# Films that contain hafnium: calculated work function and density of states near the Fermi level

The work function and density of states near the Fermi level of 18 films that contain hafnium are listed in the table below. All values were calculated at the PBE level with VASP. The atomic positions and cell parameters had been optimized with PBEsol before these calculations were performed.

```
crystal           crystal structure                     film  work function (eV)  DOS within 0.2 eV of the Fermi level (states/eV per atom)
HfTiNbN3(010)                  Imm2                    6.5 Å                 2.5                                                      0.352
HfTi4N5(001)                   Immm                   15.1 Å                 3.0                                                      0.457
ZrHf(11-20)                 WC type                    4.8 Å                 3.3                                                      1.244
HfWC(11-20)                    P3m1                    7.7 Å                 3.5                                                      0.697
Zr3Hf4NbSi8(001)                  –  12 Å, Nb at the surface                 3.5                                                      0.508
ZrHfCu(100)                    I4mm                    9.5 Å                 3.6                                                      0.974
Hf4ZnSn(010)                   C2/m                    5.4 Å                 3.6                                                      1.034
HfCd(110)                         –   9 Å, Cd at the surface                 3.7                                                      0.793
HfTiSi2(100)                 Pmn2_1                    7.4 Å                 3.8                                                      0.605
HfN(10-10)                NiAs type                    8.1 Å                 3.8                                                      0.345
ZrHfN2(100)                    Pmmn                    9.4 Å                 3.8                                                      0.518
Hf2Au(110)                        –   9 Å, Au at the surface                 3.9                                                      1.329
HfTiSi4(001)                   P2/c                    6.3 Å                 4.2                                                      0.436
HfPtGe2(100)                 Pmn2_1                    7.6 Å                 4.3                                                      0.556
Hf3Co2Ge3(001)                 Cmcm                   13.2 Å                 4.4                                                      0.719
HfNiSiGe(010)                P2_1/m                    3.7 Å                 4.4                                                      0.758
HfCo2Si2(100)                I4/mmm                    5.5 Å                 4.5                                                      0.997
HfWO4(010)                     Pmmm                    3.4 Å                 4.6                                                      0.488
```

The work function ranges from 2.5 eV for HfTiNbN3(010) to 4.6 eV for HfWO4(010). The work function does not vary in any systematic way with the density of states near the Fermi level for these crystals. A mean work function of 4.4 eV is obtained for the 3 crystals that contain germanium, and one of 3.7 eV for the remaining crystals.